Collected below are 17 films that contain iron and their net spin moment per atom and density of states near the Fermi level, each value the result of a PBE calculation in GPAW 26.7.0. These values rest on structures that had already been relaxed with a different method, PBEsol.

| crystal | crystal structure | film | net moment per atom (μB) | DOS within 0.2 eV of the Fermi level (states/eV per atom) |
|---|---|---|---|---|
| Fe3B10P2(010) | – | 8 Å, P at the surface | 0.1 | 0.363 |
| Fe2SnSb3(010) | – | 13 Å, Sn at the surface | 0.3 | 0.610 |
| Mg2ZnFeO4(110) | – | 8 Å, Fe at the surface | 0.5 | 0.451 |
| FeB(001) | Cmcm | 7.4 Å | 0.7 | 0.786 |
| LaFe2BiP(101) | – | 7 Å, Bi at the surface | 0.7 | 0.633 |
| FeNiPt2(110) | – | 8 Å, Ni at the surface | 1.1 | 0.848 |
| Fe2AsI(11-20) | P-6m2 | 7.5 Å | 1.3 | 0.973 |
| FePd(11-20) | R-3m | 6.7 Å | 1.6 | 0.982 |
| FePt(110) | P4/mmm | 7.6 Å | 1.7 | 1.092 |
| FeCo2Pt(110) | Pmmm | 6.3 Å | 1.7 | 1.071 |
| FeNi(110) | – | 9 Å, Fe at the surface | 1.7 | 0.890 |
| GaFe3(0001) | P6_3/mmc | 4.1 Å | 1.8 | 1.202 |
| Fe3NiPt(001) | – | 13 Å, Pt at the surface | 1.8 | 0.845 |
| Fe3Ni2(001) | – | 13 Å, Ni at the surface | 1.8 | 0.921 |
| Fe3Pt(111) | – | 11 Å, Fe at the surface | 2.1 | 1.227 |
| FeCo(10-10) | R-3m | 3.6 Å | 2.3 | 1.073 |
| Fe3Co(010) | Cmmm | 5.9 Å | 2.4 | 0.932 |

By and large, the higher the density of states near the Fermi level, the larger the net spin moment per atom. The tendency has exceptions, among them Fe2AsI(11-20) and Fe3NiPt(001). Although the density of states near the Fermi level of Fe2AsI(11-20) is higher, at 0.973 states/eV per atom against 0.845 states/eV per atom, its net spin moment per atom is smaller: 1.3 μB against 1.8 μB. The 3 crystals that contain cobalt have a mean net spin moment per atom of 2.1 μB, the others one of 1.2 μB. Fe3Co(010) tops the list for net spin moment per atom with 2.4 μB, while Fe3B10P2(010) comes last with 0.1 μB.